## How films that contain gallium compare in mean nearest-neighbour distance and surface energy

The mean nearest-neighbour distance and surface energy shown for these 10 films that contain gallium are calculated values, obtained with MACE-MPA-0+D3(BJ) in MACE.

| crystal | crystal structure | film | mean nearest-neighbour distance (Å) | surface energy (J/m²) |
|---|---|---|---|---|
| GaInSb2(11-20) | R3m | 6.7 Å | 2.6870 | 0.588 |
| Al2GaSb3(11-20) | P3m1 | 8.7 Å | 2.6446 | 0.697 |
| GaAs(110) | zinc blende | 14.2 Å | 2.4463 | 0.828 |
| GaAlAs2(010) | Cm | 6.0 Å | 2.4358 | 0.791 |
| GaInP2(11-20) | P3m1 | 6.0 Å | 2.3863 | 0.752 |
| Ga3B2SbAs4(11-20) | R3m | 5.8 Å | 2.2386 | 0.526 |
| LaGaO3(11-20) | R-3c | 11.1 Å | 2.0369 | 1.362 |
| InGaZnO4(11-20) | R3m | 8.2 Å | 1.9675 | 1.311 |
| ScGaN2(11-20) | P3m1 | 8.5 Å | 1.9445 | 1.631 |
| GaAlN2(010) | Cm | 4.7 Å | 1.8473 | 2.330 |

Where the mean nearest-neighbour distance is larger, the surface energy is usually lower. GaAs(110) and Ga3B2SbAs4(11-20) do not fit the pattern. The mean nearest-neighbour distance of GaAs(110), 2.4463 Å, is larger than that of Ga3B2SbAs4(11-20), 2.2386 Å, but its surface energy is higher: 0.828 J/m² versus 0.526 J/m². The largest mean nearest-neighbour distance in the table belongs to GaInSb2(11-20), at 2.6870 Å, and the smallest mean nearest-neighbour distance to GaAlN2(010), at 1.8473 Å.